Using VASP and r2SCAN, the distance to the site's neighbours, change in volume per atom and maximum gap near the Fermi level were calculated for 8 indium-doped crystals. The results are tabulated below.

| crystal | crystal structure | defect | mean distance to neighbours (Å) | change in volume (%) | max. gap near the Fermi level (eV) |
|---|---|---|---|---|---|
| ZnCdHg2Te4 | Pmm2 | In-doped, cell of 32 atoms | 2.8556 | 1.04 | 0.250 |
| MgHgTeSe | R3m | In-doped, cell of 28 atoms | 2.6958 | 1.10 | 0.256 |
| Cd4Se3S | P-43m | In-doped, cell of 32 atoms | 2.6221 | 1.11 | 0.996 |
| AlAs | zinc blende | In-doped, cell of 32 atoms | 2.6094 | 1.33 | 1.805 |
| BP | zinc blende | In-doped, cell of 54 atoms | 2.3053 | 3.77 | 1.155 |
| Mg2SiGeO6 | R3 | In-doped, cell of 40 atoms | 2.1072 | 4.33 | 4.676 |
| SiGe | P-6m2 | In-doped, cell of 36 atoms | 2.5505 | 1.61 | 0.434 |
| AlGaAsP | R3m | In-doped, cell of 28 atoms | 2.5628 | 1.61 | 1.493 |

The maximum gaps near the Fermi level range from 0.250 eV for In-doped ZnCdHg2Te4 to 4.676 eV for In-doped Mg2SiGeO6. Taken as a whole, the entries with a larger change in volume per atom also show a larger maximum gap near the Fermi level in most cases. One departure concerns In-doped BP and In-doped AlAs. The change in volume per atom is 3.77 % for In-doped BP and 1.33 % for In-doped AlAs, while the maximum gap near the Fermi level is 1.155 eV and 1.805 eV respectively, so the maximum gap near the Fermi level of In-doped BP is smaller despite the larger change in volume per atom.